For this screening we calculated the net spin moments per atom of 6 crystals that contain platinum using PBE as implemented in FLEUR, and the results are collected in the table. Structural relaxation was done in a separate step with PBEsol, ahead of these calculations. Mean atomic masses are included for reference. They come from the formulas, not from the calculations.

```
crystal                net moment per atom (μB)  mean atomic mass (u)
FeNi4Pt (P3m1)                             0.90                  80.9
Fe3NiPt (P4mm)                             1.80                  84.3
Mn2CuPt (F-43m)                            1.77                  92.1
Fe7CoPt8 (Cmmm)                            1.55                 125.7
MnPtTe2 (Pmma)                             0.80                 126.3
GdPtSb (half-Heusler)                      2.33                 158.0
```

GdPtSb stands out with the largest net spin moment per atom in the table (2.33 μB), and MnPtTe2 has the smallest net spin moment per atom (0.80 μB). In this table, the mean atomic mass and the net spin moment per atom show no clear relation to each other. A nearly equal mean atomic mass, 125.7 u for Fe7CoPt8 and 126.3 u for MnPtTe2, does not mean a similar net spin moment per atom: here it is 1.55 μB against 0.80 μB.